For 10 crystals of space group Cc that contain sulfur, the density and volume per atom below were calculated with PET-MAD-S 1.6 in UPET. Mean atomic masses are taken from the formula and were not calculated.

```
crystal     density (g/cm³)  volume per atom (Å³)  mean atomic mass (u)
Cu2GeS3                4.48                 18.29                  49.3
GaCuSeS                5.03                 20.17                  61.1
Ga2S3                  3.57                 21.90                  47.1
GaAgSeS                5.19                 23.09                  72.2
InHgAsS3               5.31                 25.37                  81.1
Na2In2GeS6             3.18                 25.64                  49.1
AlGaTeS2               3.71                 25.83                  57.7
In2S3                  4.15                 26.10                  65.2
Ga2TeSeS               4.58                 27.41                  75.6
BaSeS                  4.33                 31.77                  82.8
```

InHgAsS3 has the highest density in the table (5.31 g/cm³), and Na2In2GeS6 has the lowest (3.18 g/cm³). Mean atomic mass and density mostly rise together here. BaSeS runs against this: its mean atomic mass is higher than that of GaCuSeS (82.8 u against 61.1 u), but its density is lower (4.33 g/cm³ against 5.03 g/cm³). Despite heavier atoms, BaSeS has the lower density. Each atom occupies 31.77 Å³ against 20.17 Å³ for GaCuSeS, and since density is mean atomic mass over volume per atom, the larger volume explains the result. The tendency also fails for In2S3 and Cu2GeS3. Although the mean atomic mass of In2S3 is higher (65.2 u against 49.3 u), its density is lower (4.15 g/cm³ against 4.48 g/cm³ for Cu2GeS3). In2S3 has heavier atoms than Cu2GeS3 but is still less dense. The cause is the larger room each atom of In2S3 takes up, 26.10 Å³ compared with 18.29 Å³.